### Comparison of elastic constant C33, formation energy and shear modulus across crystals that contain cobalt

The table lists the elastic constant C33, formation energy and shear modulus of 8 crystals that contain cobalt, calculated with MACE-MPA-0 in MACE 0.3.16.

```
crystal,structure,C33 (GPa),formation energy (eV/atom),shear modulus (GPa)
CoNi6Pd,P4/mmm,287.4,0.017,95
TiCdCo6C2,P4/mmm,372.6,-0.078,87
Mn3Co3Sb2As,P-62m,165.3,-0.080,44
CoIrGe,P6_3/mmc,452.2,-0.099,74
In4CoAu,R-3m,107.6,-0.111,28
Al5Co,R-3c,147.0,-0.112,30
TaCo2Ru,P4/mmm,301.4,-0.213,111
FeCoB2,I-4m2,439.4,-0.360,144
```

The elastic constant C33 and the shear modulus broadly increase together across the table. Compare CoIrGe and TaCo2Ru. The elastic constant C33 is higher for CoIrGe (452.2 GPa) than for TaCo2Ru (301.4 GPa), while the shear modulus is lower for CoIrGe (74 GPa) than for TaCo2Ru (111 GPa). CoIrGe shows the highest elastic constant C33 of the set, 452.2 GPa, and In4CoAu the lowest, 107.6 GPa.